## Mean nearest-neighbour distance and elastic constant C33 across crystals that contain chlorine

Here are 8 crystals that contain chlorine, each with its mean nearest-neighbour distance and elastic constant C33. The numbers come from calculations with PBE, run in VASP.

| crystal | mean nearest-neighbour distance (Å) | C33 (GPa) |
|---|---|---|
| LuH2Cl (P6/mmm) | 2.26 | 241.3 |
| ZnCl2 (I-42d) | 2.30 | 17.3 |
| AlCl3 (R-3c) | 2.36 | 99.4 |
| MgCl2 (I-42d) | 2.36 | 8.9 |
| ZnGeCl6 (R-3) | 2.37 | 70.7 |
| Mg2CdPCl3 (P4/mmm) | 2.62 | 110.3 |
| Cs3ClO (P6_3/mmc) | 3.05 | 25.6 |
| CsSnBr2Cl (P4/mmm) | 3.12 | 47.2 |

Knowing the elastic constant C33 of a crystal here says little about its mean nearest-neighbour distance.